Minimum direct gaps for a set of crystals of two elements

This table holds calculated minimum direct gaps for 15 crystals of two elements. The calculations used HSE06 and were run in the unnamed plane-wave code. The crystal structures were relaxed beforehand with PBE. Unlike the other columns, the mean atomic mass follows directly from the formula.

| crystal | minimum direct gap (eV) | mean atomic mass (u) |
|---|---|---|
| Rb2As3 (Fmmm) | 0.9 | 79.1 |
| Si7Ge5 (P3m1) | 1.0 | 46.6 |
| WSi2 (P6_422) | 1.1 | 80.0 |
| Si9Ge (R3m) | 2.0 | 32.5 |
| SnI2 (rutile) | 2.2 | 124.2 |
| SnO2 (rutile) | 2.4 | 50.2 |
| GaN (wurtzite) | 2.9 | 41.9 |
| GeO2 (rutile) | 3.1 | 34.9 |
| BP (R-3m) | 3.3 | 20.9 |
| B6As (R-3m) | 3.5 | 20.0 |
| FeF2 (rutile) | 3.8 | 31.3 |
| Ga2O3 (R-3c) | 4.3 | 37.5 |
| NiF2 (rutile) | 6.0 | 32.2 |
| SiO2 (rutile) | 7.1 | 20.0 |
| CO2 (P4_12_12) | 9.1 | 14.7 |

The minimum direct gap and the mean atomic mass tend to move in opposite directions in this table. An exception: SnI2 has a larger minimum direct gap than Si7Ge5 (2.2 eV against 1.0 eV), yet its mean atomic mass of 124.2 u is higher than the 46.6 u of Si7Ge5. Averaged over the 5 crystals that contain oxygen, the minimum direct gap is 5.2 eV. Over the remaining crystals it is 2.7 eV. Consider SiO2 7.1 eV, GeO2 3.1 eV, SnO2 2.4 eV. Only one element differs, moving down a group, and the minimum direct gap falls throughout.